Calculated longitudinal speed of sound, Young's modulus and Debye temperature for crystals of space group P2_1/c

The table below lists the longitudinal speed of sound, Young's modulus and Debye temperature of 9 crystals of space group P2_1/c. I calculated all values with PBEsol in VASP.

| crystal | longitudinal speed of sound (km/s) | Young's modulus (GPa) | elastic Debye temperature (K) |
|---|---|---|---|
| HfO2 | 5.759 | 268 | 471.1 |
| PdPtSe4 | 4.138 | 82 | 229.3 |
| RbTlBr4 | 2.126 | 13 | 104.6 |
| PdPtSe2S2 | 3.126 | 54 | 209.9 |
| KAgO2 | 4.494 | 73 | 320.6 |
| RuOsP4 | 7.336 | 379 | 599.0 |
| HfS2 | 4.413 | 111 | 311.7 |
| ZrSnO4 | 7.318 | 254 | 564.4 |
| FeAsS | 7.222 | 309 | 611.7 |

The Young's modulus and the Debye temperature largely move in step: the higher the one, the higher the other, as a rule. The tendency does not hold for HfO2 compared with ZrSnO4. Although the Young's modulus of HfO2 is higher (268 GPa against 254 GPa), its Debye temperature, 471.1 K, is lower than the 564.4 K of ZrSnO4. The Young's moduli range from 13 GPa for RbTlBr4 up to 379 GPa for RuOsP4.